This table covers 6 crystals of space group Imma that contain zinc. Their density, lattice parameter a and lattice parameter b were calculated with PET-MAD-S 1.6 using UPET.

| crystal | density (g/cm³) | a (Å) | b (Å) |
|---|---|---|---|
| MgZnCu | 5.745 | 4.996 | 5.0345 |
| LaZn2 | 6.778 | 4.622 | 7.6902 |
| ZnCuAu | 11.621 | 4.772 | 5.5268 |
| ZnCdSnO4 | 6.700 | 6.173 | 6.3964 |
| CaZn2 | 4.603 | 4.535 | 7.3289 |
| BaZn2 | 5.336 | 4.540 | 7.7705 |

Between CaZn2, at 4.535 Å, and ZnCdSnO4, at 6.173 Å, lie all other lattice parameters a of the table. In most cases, a crystal whose lattice parameter a is larger has a smaller lattice parameter b. Against the trend, LaZn2 combines a larger lattice parameter a than CaZn2 (4.622 Å versus 4.535 Å) with a larger lattice parameter b (7.6902 Å versus 7.3289 Å).